Table of effective electron mass and band gap for crystals that contain tin

Calculated values, LDA in GPAW: effective electron mass and band gap for 8 crystals that contain tin, one row per crystal. The crystal structures had been relaxed with PBEsol before these calculations. I took the mean atomic mass from the formula, not from the calculations. I expect these LDA band gaps to be on the low side compared with measurements. These calculations don't tell me whether all of these crystals can actually be made. Some exist only on paper.

```
crystal,electron mass (mₑ),band gap (eV),mean atomic mass (u)
GeSn3O8 (P2/m),0.182,0.83,46.40
ZrTiSn2O6 (P4mm),0.328,1.47,47.25
SnSiO4 (I4_1md),0.282,2.36,35.13
Sn2Pb4P2O13 (Imm2),0.238,0.84,63.63
Si4SnC5 (P3m1),0.333,0.81,29.11
MgSnPbBr6 (P312),0.326,1.64,92.18
Si2GeSnO8 (C2),0.597,3.28,31.29
Si3SnO8 (C2),0.740,3.42,27.58
```

As a rough rule, a larger effective electron mass comes with a lower mean atomic mass in these crystals. Compare MgSnPbBr6 and GeSn3O8. The effective electron mass of MgSnPbBr6 is larger (0.326 mₑ against 0.182 mₑ), and still its mean atomic mass is higher (92.18 u against 46.40 u). There is one more case of this kind. Although the effective electron mass of ZrTiSn2O6 (0.328 mₑ) is larger than that of SnSiO4 (0.282 mₑ), the mean atomic mass of ZrTiSn2O6 is higher, 47.25 u compared with 35.13 u for SnSiO4. For ZrTiSn2O6 and MgSnPbBr6 the effective electron mass is almost the same (0.328 mₑ, 0.326 mₑ). The mean atomic mass is not: 47.25 u for ZrTiSn2O6, 92.18 u for MgSnPbBr6.